### Table of electron affinity, minimum direct gap and ionisation energy for films with (11-20) faces

For 8 films with (11-20) faces, the electron affinity, minimum direct gap and ionisation energy were calculated with HSE06+D3(BJ)-ATM using the unnamed plane-wave code. The values are given below. The structures used were not relaxed with the present method but had been relaxed earlier with PBE.

| crystal | crystal structure | film | electron affinity (eV) | minimum direct gap (eV) | ionisation energy (eV) |
|---|---|---|---|---|---|
| GaInSb2(11-20) | R3m | 11.4 Å | 3.873 | 0.983 | 4.856 |
| CdHgTeS(11-20) | R3m | 6.7 Å | 4.208 | 1.722 | 5.930 |
| Al3In2Sb5(11-20) | R3m | 9.0 Å | 3.781 | 1.681 | 5.131 |
| Zn2SeS(11-20) | P3m1 | 7.9 Å | 3.332 | 3.304 | 6.637 |
| LaY4N5(11-20) | R-3m | 7.0 Å | 1.469 | 1.646 | 3.108 |
| Mg3ZnO4(11-20) | R-3m | 7.6 Å | 2.751 | 2.736 | 5.487 |
| GaIn3As4(11-20) | R3m | 10.8 Å | 4.045 | 1.220 | 5.265 |
| InGaZnO4(11-20) | R3m | 8.4 Å | 4.217 | 3.004 | 7.096 |

A higher ionisation energy mostly goes together with a larger minimum direct gap in this table. An exception is found for GaInSb2(11-20) and LaY4N5(11-20): GaInSb2(11-20) has the higher ionisation energy of the two (4.856 eV against 3.108 eV), yet its minimum direct gap is smaller (0.983 eV against 1.646 eV). When only the 3 crystals that contain zinc are considered, the mean minimum direct gap is 3.015 eV. The rest average 1.450 eV.